Calculated volume per atom, formation energy, density and minimum direct gap of crystals that contain gallium

For 9 crystals that contain gallium, the table gives the volume per atom, formation energy, density and minimum direct gap obtained from r2SCAN calculations in GPAW.

| crystal | volume per atom (Å³) | formation energy (eV/atom) | density (g/cm³) | minimum direct gap (eV) |
|---|---|---|---|---|
| GaInS3 (P6_3/mmc) | 21.2 | -0.669 | 4.4 | 0.31 |
| Ga2In3As5 (C2) | 26.0 | -0.414 | 5.5 | 0.37 |
| YGaN2 (P3m1) | 14.9 | -0.985 | 5.2 | 1.47 |
| AlGaS3 (C2/m) | 19.1 | -1.014 | 3.4 | 2.07 |
| GaN (rock salt) | 9.5 | -0.208 | 7.4 | 3.22 |
| AlGa3In2As6 (Cm) | 24.7 | -0.446 | 5.1 | 0.72 |
| Ga2PbTe4 (Cccm) | 32.6 | -0.424 | 6.2 | 1.12 |
| GaAlP2 (P3m1) | 20.6 | -0.623 | 3.2 | 2.05 |
| Ga4As3P (P-4m2) | 22.3 | -0.465 | 5.0 | 1.25 |

The formation energy ranges from -1.014 eV/atom for AlGaS3 to -0.208 eV/atom for GaN. The density and the formation energy tend to rise together: crystals with a higher density mostly show a higher formation energy. With a density of 5.2 g/cm³, YGaN2 exceeds GaAlP2 (3.2 g/cm³) in this respect, yet the formation energy of YGaN2, -0.985 eV/atom, is lower than that of GaAlP2, -0.623 eV/atom. With a density of 5.2 g/cm³ for YGaN2 and 5.1 g/cm³ for AlGa3In2As6, the two are almost alike in this respect, while their formation energies of -0.985 eV/atom and -0.446 eV/atom differ clearly.